Computed band gaps of selected crystals of space group Imm2 that contain arsenic

This table lists the band gaps of 13 crystals of space group Imm2 that contain arsenic, calculated with r2SCAN in GPAW 26.7.0. The column of mean atomic mass is computed from composition, not from the calculations.

| crystal | band gap (eV) | mean atomic mass (u) |
|---|---|---|
| CsLaAs | 0.000 | 115.58 |
| In8Sb6AsP | 0.000 | 109.69 |
| In3SbAs2 | 0.000 | 102.68 |
| Hf3Si3As8 | 0.000 | 87.08 |
| In2AsP | 0.000 | 83.88 |
| Ga2InAs3 | 0.535 | 79.84 |
| Ga3As2P | 1.359 | 65.00 |
| Al2GaAs3 | 1.811 | 58.08 |
| Ga3AsP2 | 1.758 | 57.67 |
| Al2InAs2N | 0.150 | 55.44 |
| GaB2As3 | 0.777 | 52.68 |
| Al3AsP2 | 1.821 | 36.30 |
| B3AsP2 | 1.324 | 28.22 |

For B3AsP2 1.324 eV, Al3AsP2 1.821 eV, Ga3AsP2 1.758 eV, where one element descends its group, the band gap follows no single direction. Across the table, the band gap mostly falls as the mean atomic mass rises, though not in every case. One case that departs from this is Ga3As2P, whose mean atomic mass of 65.00 u exceeds the 55.44 u of Al2InAs2N, while its band gap of 1.359 eV is larger than the 0.150 eV of Al2InAs2N. Of the crystals listed, 5 contain indium. Their mean band gap is 0.137 eV, against 1.106 eV for the remainder.